## Maximum atomic spin moment and density of states near the Fermi level of point defects in crystals that contain platinum

The table below lists the maximum atomic spin moment and density of states near the Fermi level of 7 point defects in crystals that contain platinum, all calculated with LDA in SIESTA 5.4.2. A relaxation with PBEsol provided the crystal structures for these calculations.

| crystal | crystal structure | defect | max. spin moment of an atom (μB) | DOS within 0.4 eV of the Fermi level (states/eV per atom) |
|---|---|---|---|---|
| Ni2Pt | P-3m1 | 5.56% Ag, −3% biaxial strain in the (0001) plane | 0.688 | 1.443 |
| FeCoNiPt | Pmmm | 25% Pd | 2.883 | 0.898 |
| CoPt | P4/mmm | 25% Ir | 1.610 | 1.395 |
| Fe4CoNiPt2 | Cm | 25% Ag | 2.715 | 0.944 |
| FeNi5Pt2 | P4/mmm | 10% Pd | 2.799 | 1.292 |
| FeCo3Ni3Pt | Pmm2 | 8.33% Ir | 2.631 | 1.234 |
| FeNi6Pt | P4/mmm | Ni vacancy (next to 8 Ni and 4 Pt), cell of 31 atoms | 2.782 | 1.245 |

As a rule, a higher density of states near the Fermi level tends to come with a smaller maximum atomic spin moment in this table, though not in every case. An exception appears with FeNi5Pt2 with 10% Pd and Fe4CoNiPt2 with 25% Ag. Although FeNi5Pt2 with 10% Pd has the higher density of states near the Fermi level (1.292 states/eV per atom against 0.944 states/eV per atom), its maximum atomic spin moment of 2.799 μB is larger than the 2.715 μB of Fe4CoNiPt2 with 25% Ag. Of all the crystals listed, Ni2Pt with 5.56% Ag has the highest density of states near the Fermi level, 1.443 states/eV per atom, while FeCoNiPt with 25% Pd has the lowest, 0.898 states/eV per atom. The mean density of states near the Fermi level is 1.118 states/eV per atom for the 4 crystals that contain cobalt and 1.327 states/eV per atom for those that do not.